### Formation energy, mean nearest-neighbour distance and minimum optical phonon frequency of crystals of space group Pmm2

The table below lists formation energy, mean nearest-neighbour distance and minimum optical phonon frequency for 10 crystals of space group Pmm2, calculated with SevenNet-0 in SevenNet 0.13.0.

| crystal | formation energy (eV/atom) | mean nearest-neighbour distance (Å) | min. optical phonon at Γ (cm⁻¹) |
|---|---|---|---|
| CoAu2Pd3Sn2 | −0.21 | 2.8003 | 15.5 |
| AlCu6Sn | −0.09 | 2.5967 | 72.8 |
| NiCu5AgPt | 0.00 | 2.5584 | 81.4 |
| AlGaSbAs | −0.28 | 2.5522 | 78.4 |
| TaW3N4 | −0.39 | 2.1448 | −32.9 |
| TiSnSeO2 | −1.65 | 2.1427 | −121.1 |
| TaCrCN | −0.30 | 2.1257 | 52.8 |
| Sr2NbSbO6 | −2.39 | 2.0755 | −93.7 |
| Cr2RuMoN4 | −0.14 | 2.0634 | 52.6 |
| HfTiPb2O6 | −2.47 | 2.0556 | −40.7 |

Minimum optical phonon frequency and formation energy tend to rise together: where minimum optical phonon frequency is higher, formation energy is usually higher. Compare AlGaSbAs and Cr2RuMoN4: AlGaSbAs has the higher minimum optical phonon frequency (78.4 cm⁻¹, 52.6 cm⁻¹), yet its formation energy of −0.28 eV/atom is lower than that of Cr2RuMoN4, −0.14 eV/atom. Where a phonon frequency in the table is negative, the mode is imaginary, and the structure is unstable in this form.